**Table of band gap, electron affinity and ionisation energy for sheets that contain sulfur**

The table below lists the band gap, electron affinity and ionisation energy of 8 sheets that contain sulfur, calculated with HSE06 in VASP 6.6.1. The crystal structures had been relaxed with PBE beforehand.

```
crystal	band gap (eV)	electron affinity (eV)	ionisation energy (eV)
ZrHfSe2S2	1.416	4.979	6.4
ZrTiSnS6	1.302	5.727	7.0
GaInS2	2.780	4.092	6.9
Ge4SeS3	2.082	3.054	5.1
As4Se5S	2.695	3.462	6.2
PtSn2S6	2.421	4.609	7.0
GeSnS4	1.792	5.367	7.2
ZnS	3.833	2.930	6.8
```

In general, the band gap is smaller where the electron affinity is larger. The trend does not hold for all pairs. The electron affinity of GaInS2 is larger than that of Ge4SeS3 (4.092 eV against 3.054 eV), but its band gap is larger (2.780 eV against 2.082 eV). The band gap ranges from 1.302 eV for ZrTiSnS6 to 3.833 eV for ZnS.